For 7 crystals of four elements, the table gives the maximum zone-centre phonon frequency without LO shift and volume per atom as calculated with SevenNet-l3i5 in SevenNet 0.13.0. The calculations leave open whether all of these crystals can be made, and some of them exist only on paper.

| crystal | max. phonon at Γ, no LO shift (cm⁻¹) | volume per atom (Å³) |
|---|---|---|
| Zn4PbTe2Se3 (R3m) | 197.00 | 28.5 |
| CsRb2ScF6 (I4/m) | 471.80 | 21.6 |
| MgZrInRu (F-43m) | 233.47 | 19.1 |
| Sr2ZrPbO6 (Pmm2) | 673.58 | 15.4 |
| ScTaSn2O6 (Pmm2) | 706.13 | 14.2 |
| Ti2Pb2N3F3 (Pmmm) | 768.98 | 13.4 |
| MgAl4CdO8 (F-43m) | 810.25 | 10.4 |

In general, the maximum zone-centre phonon frequency without LO shift is lower for crystals whose volume per atom is larger. Compared with MgZrInRu, CsRb2ScF6 has the larger volume per atom (21.6 Å³ against 19.1 Å³), yet its maximum zone-centre phonon frequency without LO shift is higher, at 471.80 cm⁻¹ against 233.47 cm⁻¹.